Calculations with r2SCAN+rVV10 in VASP 6.6.1 supplied the ionisation energy, band gap and electron affinity shown below for 12 films with (001) faces. Structural relaxation had been carried out earlier with PBE.

| crystal | crystal structure | film | ionisation energy (eV) | band gap (eV) | electron affinity (eV) |
|---|---|---|---|---|---|
| SiO2(001) | – | 7 Å, O at the surface | 8.423 | 4.1 | 4.356 |
| SnO2(001) | rutile | 9.7 Å | 6.871 | 0.9 | 5.960 |
| TiO2(001) | I4_1/amd | 12.1 Å | 6.514 | 1.7 | 4.804 |
| MgTi2O5(001) | Cmcm | 15.2 Å | 6.435 | 2.6 | 3.825 |
| Sr2ZrHfO6(001) | P2_1/c | 8.8 Å | 6.032 | 4.0 | 2.006 |
| Cs2CdF4(001) | I4/mmm | 22.3 Å | 5.863 | 4.6 | 1.239 |
| MgS(001) | rock salt | 15.7 Å | 5.786 | 3.4 | 2.388 |
| KSbS2(001) | C2/c | 8.9 Å | 4.846 | 1.6 | 3.202 |
| PbTe(001) | rock salt | 9.8 Å | 4.780 | 1.1 | 3.678 |
| ZrTiO4(001) | P2_1 | 5.1 Å | 4.684 | 3.0 | 1.715 |
| Ba2SnO4(001) | I4/mmm | 20.2 Å | 3.894 | 2.8 | 1.107 |
| LuN(001) | rock salt | 11.9 Å | 3.561 | 0.6 | 2.955 |

There is a general tendency for the ionisation energy to be higher in crystals with a larger electron affinity. One exception is PbTe(001): its electron affinity of 3.678 eV is larger than the 2.006 eV of Sr2ZrHfO6(001), but its ionisation energy, 4.780 eV, is lower than that of Sr2ZrHfO6(001), 6.032 eV. In this table the highest ionisation energy belongs to SiO2(001) (8.423 eV) and the lowest to LuN(001) (3.561 eV).